The Drude plasma energy, bulk modulus, lattice parameter a and Fermi velocity of crystals with the fcc structure compared

Here we look at 6 crystals with the fcc structure. Their Drude plasma energy, bulk modulus, lattice parameter a and Fermi velocity, given in the table, come from calculations with AM05 carried out in SIESTA 5.4.2.

<table>
<tr><th>crystal</th><th>Drude plasma energy (eV)</th><th>bulk modulus (GPa)</th><th>a (Å)</th><th>mean Fermi velocity (×10⁵ m/s)</th></tr>
<tr><td>Cu</td><td>9.30</td><td>175</td><td>3.550</td><td>11.35</td></tr>
<tr><td>Al</td><td>12.36</td><td>95</td><td>3.985</td><td>14.80</td></tr>
<tr><td>Ti</td><td>5.95</td><td>118</td><td>4.068</td><td>3.51</td></tr>
<tr><td>Ag</td><td>9.30</td><td>110</td><td>4.068</td><td>14.54</td></tr>
<tr><td>Li</td><td>6.67</td><td>12</td><td>4.318</td><td>7.99</td></tr>
<tr><td>Hf</td><td>6.68</td><td>114</td><td>4.415</td><td>4.88</td></tr>
</table>

The Drude plasma energy ranges from 5.95 eV for Ti up to 12.36 eV for Al. Broadly speaking, the crystals with a higher Fermi velocity are also those with a higher Drude plasma energy, though the link is a tendency rather than a rule. One exception is Li compared with Hf. Its Fermi velocity of 7.99 ×10⁵ m/s exceeds the 4.88 ×10⁵ m/s of Hf, while its Drude plasma energy of 6.67 eV is lower than the 6.68 eV of Hf. Although the Fermi velocity of Al (14.80 ×10⁵ m/s) is close to that of Ag (14.54 ×10⁵ m/s), the two crystals differ clearly in Drude plasma energy, with 12.36 eV and 9.30 eV.